The values in this table are band gaps for 11 crystals that contain oxygen, calculated in VASP at the revTPSS level. For the structures themselves, a relaxation with PBEsol was done first, and these calculations start from it. The mean atomic mass in the table is not a calculated result. It follows directly from the formula. Calculations of this kind do not tell us whether all of these crystals can actually be made, and some of them exist only on paper.

| crystal | band gap (eV) | mean atomic mass (u) |
|---|---|---|
| CrWMoO9 (P2/m) | 0.000 | 40 |
| HfSi2SnO8 (Pmmm) | 2.076 | 40 |
| GeSn3O8 (Cmmm) | 1.059 | 46 |
| La4MgZnO8 (Cmmm) | 1.467 | 55 |
| MgCd5O6 (P31m) | 0.185 | 57 |
| Lu2YScO6 (R32) | 3.600 | 58 |
| Sr2CuBrO2 (R-3m) | 2.573 | 58 |
| SrRu2PbO6 (Imm2) | 0.000 | 59 |
| Zr2SnPbO6 (P4/mmm) | 1.974 | 60 |
| LaLuO3 (P3m1) | 3.798 | 72 |
| TaWO3 (Cm) | 0.000 | 83 |

Comparing the mean atomic mass with the band gap across the table, no obvious trend shows up. With mean atomic masses of 59 u and 60 u, SrRu2PbO6 and Zr2SnPbO6 are very close in mean atomic mass. Their band gaps, 0.000 eV and 1.974 eV, are not.